I calculated the work function and surface energy of 8 films with (110) faces with PBEsol, running VASP 6.6.1, and set out the values in the table below.

| crystal | crystal structure | film | work function (eV) | surface energy (J/m²) |
|---|---|---|---|---|
| Fe2NiRu(110) | P4/mmm | 4.2 Å | 4.9 | 2.371 |
| Al3CoNi2(110) | P4/mmm | 4.0 Å | 4.8 | 2.104 |
| TiAlNi2(110) | Heusler | 8.2 Å | 4.3 | 2.040 |
| Mn2ZnAl(110) | P4/mmm | 5.7 Å | 4.4 | 2.037 |
| Zr2CN(110) | P4/mmm | 11.5 Å | 3.0 | 1.664 |
| Al2NiCu(110) | P4/mmm | 4.1 Å | 4.7 | 1.521 |
| AlCu(110) | P4/mmm | 14.0 Å | 4.5 | 1.206 |
| Ga2NiPt(110) | P4/mmm | 6.4 Å | 4.8 | 0.985 |

No crystal in the table exceeds Fe2NiRu(110) in surface energy (2.371 J/m²), and none falls below Ga2NiPt(110) (0.985 J/m²). For these crystals, work function and surface energy seem to vary independently of one another.